Densities of states near the Fermi level of crystals of two elements

I calculated the densities of states near the Fermi level of 6 crystals of two elements with PBEsol, running Quantum ESPRESSO, and set out the values in the table below. Before these calculations, I relaxed the structures with a different method, r2SCAN. I have included the mean atomic mass for reference. It is taken from the formula, not computed.

| crystal | DOS within 0.2 eV of the Fermi level (states/eV per atom) | mean atomic mass (u) |
|---|---|---|
| MoSi2 (I4/mmm) | 0.08 | 50.71 |
| Ge2C (P3m1) | 0.17 | 52.42 |
| ReB2 (P6_3/mmc) | 0.21 | 69.28 |
| GaIn (Aem2) | 0.23 | 92.27 |
| HfAl3 (I4/mmm) | 0.29 | 64.86 |
| Mo3Ge (Pm-3n) | 0.53 | 90.12 |

A higher mean atomic mass goes, in most cases, with a higher density of states near the Fermi level. A counterexample: ReB2 (mean atomic mass 69.28 u, density of states near the Fermi level 0.21 states/eV per atom) and HfAl3 (mean atomic mass 64.86 u, density of states near the Fermi level 0.29 states/eV per atom). The mean atomic mass of ReB2 is higher, yet its density of states near the Fermi level is lower. Of the crystals in the table, Mo3Ge has the highest density of states near the Fermi level, 0.53 states/eV per atom, and MoSi2 the lowest, 0.08 states/eV per atom.